## Density of states near the Fermi level and lattice parameter a for crystals of space group P4/mbm that contain boron

For 8 crystals of space group P4/mbm that contain boron I ran r2SCAN calculations in the unnamed plane-wave code. The table shows the resulting density of states near the Fermi level and lattice parameter a. I didn't compute the mean atomic mass. It is simply worked out from the formula.

```
crystal  DOS within 0.2 eV of the Fermi level (states/eV per atom)  mean atomic mass (u)  a (Å)
Nb3B2                                                        0.270                  60.1  6.208
Ta2CrB2                                                      0.270                  87.1  5.916
Ti2CrB2                                                      0.525                  33.9  5.828
Hf3B2                                                        0.876                 111.4  6.451
Ta3B2                                                        0.238                 112.9  6.183
Mo3B2                                                        0.465                  61.9  6.011
Nb2CrB2                                                      0.325                  51.9  5.937
V3B2                                                         0.330                  34.9  5.701
```

The lattice parameter a ranges from 5.701 Å for V3B2 up to 6.451 Å for Hf3B2. I see a tendency for a higher mean atomic mass to come with a larger lattice parameter a, with a few entries that don't follow it. One case that doesn't fit is Ta2CrB2 compared with Nb3B2. The mean atomic mass of Ta2CrB2 is 87.1 u and that of Nb3B2 is 60.1 u, but the lattice parameter a of Ta2CrB2 (5.916 Å) is smaller than the 6.208 Å of Nb3B2.